Below are 6 crystals of the CdI2 type. Their Fermi velocity and density of states near the Fermi level come from calculations with PBE in FLEUR. Before these calculations, the structures had been relaxed with a different method, PBE+D3(BJ). The mean atomic mass is fixed by the formula. The calculations do not change it.

| crystal | mean Fermi velocity (×10⁵ m/s) | mean atomic mass (u) | DOS within 0.2 eV of the Fermi level (states/eV per atom) |
|---|---|---|---|
| TaSe2 | 5.7 | 113.0 | 0.482 |
| ZrTe2 | 5.3 | 115.5 | 0.337 |
| HfTe2 | 5.1 | 144.6 | 0.296 |
| TiTe2 | 4.6 | 101.0 | 0.472 |
| PtSe2 | 4.6 | 117.7 | 0.233 |
| TiS2 | 3.4 | 37.3 | 0.178 |

TaSe2 has the highest density of states near the Fermi level in the table, at 0.482 states/eV per atom. TiS2 has the lowest density of states near the Fermi level, at 0.178 states/eV per atom. In most cases, a higher Fermi velocity goes with a higher density of states near the Fermi level. There may be exceptions. HfTe2 does not fit the trend when compared with TiTe2. It has the higher Fermi velocity of the two (5.1 ×10⁵ m/s and 4.6 ×10⁵ m/s). However, its density of states near the Fermi level is lower (0.296 states/eV per atom and 0.472 states/eV per atom). We can follow one element down its group: TiTe2 0.472 states/eV per atom, ZrTe2 0.337 states/eV per atom, HfTe2 0.296 states/eV per atom. The density of states near the Fermi level drops from each crystal to the next.